We look at 11 crystals that contain sulfur. Their density, minimum direct gap and mean nearest-neighbour distance were calculated with PBE. The code was GPAW.

| crystal | structure | density (g/cm³) | minimum direct gap (eV) | mean nearest-neighbour distance (Å) |
|---|---|---|---|---|
| NaCuH2S2 | Pccm | 2.471 | 1.57 | 1.78 |
| Li2NbPS6 | R3 | 2.439 | 1.14 | 2.18 |
| Fe2SbAsS2 | Pc | 6.568 | 0.75 | 2.29 |
| MgSc2S4 | spinel | 2.636 | 1.58 | 2.50 |
| HfSn3S8 | R-3m | 4.515 | 0.82 | 2.59 |
| ZrSn3S8 | R-3m | 4.000 | 0.75 | 2.60 |
| Ge5Te3SeS | Cm | 5.539 | 0.65 | 2.69 |
| MgCd3S4 | Cmmm | 5.073 | 0.24 | 2.69 |
| CdS | NiAs type | 5.715 | 0.54 | 2.76 |
| K3NaLi4S4 | P-43m | 1.659 | 2.74 | 2.84 |
| K2BaS2 | P-3m1 | 2.780 | 2.75 | 3.12 |

In this table, mean nearest-neighbour distance and density show no clear relation. K2BaS2 has the largest mean nearest-neighbour distance, at 3.12 Å. NaCuH2S2 has the smallest, at 1.78 Å.